For 8 crystals of three elements, we calculated the minimum direct gaps with G0W0@PBE, running VASP 6.6.1. Here is what came out. For the geometry, we relied on structures relaxed earlier with PBEsol. The mean atomic mass needs no calculation, since the formula fixes it.

| crystal | minimum direct gap (eV) | mean atomic mass (u) |
|---|---|---|
| ZrHfO4 (R-3m) | 5.1 | 55.62 |
| ZrSO (P-4m2) | 2.3 | 46.43 |
| SrCaO2 (P4/mmm) | 5.3 | 39.92 |
| NbRuSb (half-Heusler) | 1.9 | 105.25 |
| TiZnO3 (R3c) | 4.7 | 32.25 |
| HfNiPb (half-Heusler) | 1.8 | 148.13 |
| TiPtGe (half-Heusler) | 2.2 | 105.19 |
| GePbC2 (P3m1) | 0.7 | 75.96 |

At the top end of the minimum direct gap column is SrCaO2 (5.3 eV), and at the bottom end is GePbC2 (0.7 eV). As a rough rule here, the higher the mean atomic mass, the smaller the minimum direct gap. Compare NbRuSb with GePbC2. The mean atomic mass is higher for NbRuSb (105.25 u against 75.96 u), but the minimum direct gap of NbRuSb is larger (1.9 eV against 0.7 eV). The 4 crystals that contain oxygen have a mean minimum direct gap of 4.3 eV, compared with 1.6 eV for the rest.